Here 12 films with (0001) faces appear with their work function, mean nearest-neighbour distance and surface energy, each computed with r2SCAN using VASP 6.6.1.

| crystal | crystal structure | film | work function (eV) | mean nearest-neighbour distance (Å) | surface energy (J/m²) |
|---|---|---|---|---|---|
| Ni3S2(0001) | R32 | 7.0 Å | 5.4 | 2.20 | 1.437 |
| Ir3W(0001) | P6_3/mmc | 4.4 Å | 5.3 | 2.56 | 2.674 |
| AlRh3(0001) | P6_3/mmc | 8.6 Å | 4.7 | 2.61 | 2.012 |
| Cu3Sn(0001) | P6_3/mmc | 6.4 Å | 4.6 | 2.62 | 1.065 |
| Hf(0001) | hcp | 12.5 Å | 4.5 | 3.03 | 1.963 |
| Zr3C2(0001) | R-3c | 10.7 Å | 4.4 | 2.26 | 1.152 |
| Sb(0001) | R-3m | 18.4 Å | 4.3 | 2.93 | 0.162 |
| Ti3Pb(0001) | P6_3/mmc | 9.5 Å | 4.2 | 2.82 | 1.499 |
| WMo2(0001) | CdI2 type | 13.6 Å | 4.1 | 2.64 | 3.331 |
| HfTi3(0001) | P6_3/mmc | 4.7 Å | 4.0 | 2.68 | 1.924 |
| Sc3Al(0001) | P6_3/mmc | 9.9 Å | 3.7 | 3.02 | 1.360 |
| BaPb3(0001) | R-3m | 14.3 Å | 3.2 | 3.37 | 0.373 |

BaPb3(0001) shows the smallest work function, 3.2 eV, and Ni3S2(0001) the largest, 5.4 eV. Crystals with a larger work function mostly have a smaller mean nearest-neighbour distance. Hf(0001) and WMo2(0001) go against this tendency: Hf(0001) has the larger work function (4.5 eV against 4.1 eV), yet its mean nearest-neighbour distance is larger (3.03 Å against 2.64 Å). AlRh3(0001) and Zr3C2(0001) also break the tendency: AlRh3(0001) has the larger work function (4.7 eV against 4.4 eV), yet its mean nearest-neighbour distance is larger than that of Zr3C2(0001) (2.61 Å against 2.26 Å).